For this exercise we took 15 crystals that contain tin and calculated their density of states near the Fermi level, density and volume per atom with rev-vdW-DF2, using VASP. The results are in the table. The mean atomic mass in the table was not a result of the calculations. It followed directly from the chemical formula.

```json
[
  {"crystal": "CaZnSn2S4 (P4mm)", "mean atomic mass (u)": 58.89, "DOS within 0.2 eV of the Fermi level (states/eV per atom)": 0.2, "density (g/cm³)": 4.3, "volume per atom (Å³)": 23.0},
  {"crystal": "VSn2SeS5 (P3m1)", "mean atomic mass (u)": 58.63, "DOS within 0.2 eV of the Fermi level (states/eV per atom)": 0.2, "density (g/cm³)": 4.5, "volume per atom (Å³)": 21.7},
  {"crystal": "MoSnSe2S2 (P3m1)", "mean atomic mass (u)": 72.79, "DOS within 0.2 eV of the Fermi level (states/eV per atom)": 0.3, "density (g/cm³)": 5.6, "volume per atom (Å³)": 21.7},
  {"crystal": "GeSn2Se6 (C2/m)", "mean atomic mass (u)": 87.10, "DOS within 0.2 eV of the Fermi level (states/eV per atom)": 0.2, "density (g/cm³)": 5.7, "volume per atom (Å³)": 25.2},
  {"crystal": "ZrMoSnSe6 (P3m1)", "mean atomic mass (u)": 86.63, "DOS within 0.2 eV of the Fermi level (states/eV per atom)": 0.3, "density (g/cm³)": 6.1, "volume per atom (Å³)": 23.7},
  {"crystal": "GeSnTe2 (P4mm)", "mean atomic mass (u)": 111.63, "DOS within 0.2 eV of the Fermi level (states/eV per atom)": 0.4, "density (g/cm³)": 6.2, "volume per atom (Å³)": 29.8},
  {"crystal": "TiSnTe4 (P2/m)", "mean atomic mass (u)": 112.83, "DOS within 0.2 eV of the Fermi level (states/eV per atom)": 0.5, "density (g/cm³)": 6.3, "volume per atom (Å³)": 29.9},
  {"crystal": "GeSn3C4 (Pmm2)", "mean atomic mass (u)": 59.60, "DOS within 0.2 eV of the Fermi level (states/eV per atom)": 0.3, "density (g/cm³)": 6.3, "volume per atom (Å³)": 15.7},
  {"crystal": "HfVSnSe6 (P3m1)", "mean atomic mass (u)": 91.33, "DOS within 0.2 eV of the Fermi level (states/eV per atom)": 0.3, "density (g/cm³)": 6.4, "volume per atom (Å³)": 23.7},
  {"crystal": "WSn2Se6 (C2/m)", "mean atomic mass (u)": 99.45, "DOS within 0.2 eV of the Fermi level (states/eV per atom)": 0.5, "density (g/cm³)": 6.7, "volume per atom (Å³)": 24.7},
  {"crystal": "Cd4SnTe4S (R3m)", "mean atomic mass (u)": 111.08, "DOS within 0.2 eV of the Fermi level (states/eV per atom)": 0.2, "density (g/cm³)": 6.8, "volume per atom (Å³)": 27.2},
  {"crystal": "Sn2Te2C (I4/mmm)", "mean atomic mass (u)": 100.93, "DOS within 0.2 eV of the Fermi level (states/eV per atom)": 0.4, "density (g/cm³)": 7.2, "volume per atom (Å³)": 23.2},
  {"crystal": "LaNi2Sn2 (I4/mmm)", "mean atomic mass (u)": 98.74, "DOS within 0.2 eV of the Fermi level (states/eV per atom)": 0.8, "density (g/cm³)": 7.9, "volume per atom (Å³)": 20.8},
  {"crystal": "Nb3Ru3Si2GeSn (Pm)", "mean atomic mass (u)": 82.94, "DOS within 0.2 eV of the Fermi level (states/eV per atom)": 0.6, "density (g/cm³)": 8.0, "volume per atom (Å³)": 17.2},
  {"crystal": "NiCuPdSn (Pmn2_1)", "mean atomic mass (u)": 86.84, "DOS within 0.2 eV of the Fermi level (states/eV per atom)": 0.5, "density (g/cm³)": 10.0, "volume per atom (Å³)": 14.4}
]
```

The mean atomic mass and the volume per atom tended to move together. Crystals whose mean atomic mass was higher mostly had a volume per atom that was larger. The trend did not hold for every pair. NiCuPdSn had the higher mean atomic mass (86.84 u against 58.89 u), yet its volume per atom (14.4 Å³) was smaller than that of CaZnSn2S4 (23.0 Å³). A close look at GeSn2Se6 and NiCuPdSn was useful. Their mean atomic mass was almost equal, 87.10 u and 86.84 u, yet the volume per atom was 25.2 Å³ for GeSn2Se6 and 14.4 Å³ for NiCuPdSn.